What follows is a table of 13 crystals of space group R3m. The mean nearest-neighbour distance and density in it were calculated at the SevenNet-l3i5 level with SevenNet. Keep in mind that the mean atomic mass comes from the formula, not from the calculations.

```
crystal      mean nearest-neighbour distance (Å)  mean atomic mass (u)  density (g/cm³)
GaBSbN                                     1.817                  54.1            5.944
ZnCuO2                                     1.977                  40.2            5.498
ScB4As5                                    2.130                  46.3            4.868
PbZrO3                                     2.132                  69.3            7.513
Co2Ni2WSi7                                 2.308                  51.3            6.365
Zn2SeS                                     2.392                  60.4            4.580
Al4SbAsP2                                  2.437                  45.8            3.234
GaInAsP                                    2.461                  72.6            4.798
Pt4Si3Ge                                   2.515                 117.2           12.657
Ta3Nb3Fe7                                  2.571                  93.3           10.966
In2NiCu2Ag3                                2.676                  92.4            9.237
HgZnTe2                                    2.735                 130.3            6.537
CdHg3Te4                                   2.879                 153.1            6.904
```

Of all the entries, GaBSbN has the smallest mean nearest-neighbour distance (1.817 Å), while CdHg3Te4 has the largest (2.879 Å). As a rough rule, crystals with a larger mean nearest-neighbour distance here also tend to have a higher mean atomic mass, though not in every case.

Al4SbAsP2 and GaBSbN go against the trend. The mean nearest-neighbour distance is larger for Al4SbAsP2 (2.437 Å versus 1.817 Å), but the mean atomic mass of Al4SbAsP2 (45.8 u) is lower than that of GaBSbN (54.1 u). A further case is In2NiCu2Ag3 against Pt4Si3Ge. With 2.676 Å against 2.515 Å, In2NiCu2Ag3 has the larger mean nearest-neighbour distance, but its mean atomic mass is lower: 92.4 u against 117.2 u.